Here we collect 6 crystals of space group I-42d that contain selenium together with their lattice parameter c, mean nearest-neighbour distance and band gap. Every value was calculated with r2SCAN+SOC, using the unnamed code.

```
crystal  c (Å)  mean nearest-neighbour distance (Å)  band gap (eV)
ScAgSe2  12.10                                2.595           1.90
InAgSe2  11.87                                2.621           0.36
TlCuSe2  11.82                                2.484           0.00
ScCuSe2  11.81                                2.474           1.25
InCuSe2  11.67                                2.472           0.00
AgBSe2    9.14                                2.230           2.10
```

Of all the crystals in the table, ScAgSe2 has the largest lattice parameter c, 12.10 Å, and AgBSe2 the smallest, 9.14 Å. On the whole, the lattice parameter c is larger where the mean nearest-neighbour distance is larger, although this is a tendency and not a strict rule. One exception: InAgSe2 has a larger mean nearest-neighbour distance than ScAgSe2 (2.621 Å against 2.595 Å), while its lattice parameter c is smaller (11.87 Å against 12.10 Å).